Calculations with RPBE in the unnamed code provided the volume per atom and density of the 10 crystals with the diamond structure in the table.

| crystal | volume per atom (Å³) | density (g/cm³) |
|---|---|---|
| Se | 33.0 | 4.0 |
| Mo | 23.5 | 6.8 |
| Sb | 44.3 | 4.6 |
| Os | 21.7 | 14.5 |
| Fe | 14.9 | 6.2 |
| Hf | 36.8 | 8.1 |
| Bi | 50.3 | 6.9 |
| Ge | 24.6 | 4.9 |
| Cu | 20.2 | 5.2 |
| Mg | 42.3 | 1.0 |

Of the crystals in the table, Os has the highest density (14.5 g/cm³) and Mg the lowest density (1.0 g/cm³). The density and the volume per atom show no systematic relation here. For each crystal, the density in g/cm³ is 1.6605 times the mean atomic mass in u divided by the volume per atom in Å³. Although the density of Mo (6.8 g/cm³) is close to that of Bi (6.9 g/cm³), their volume per atom differs markedly: 23.5 Å³ against 50.3 Å³.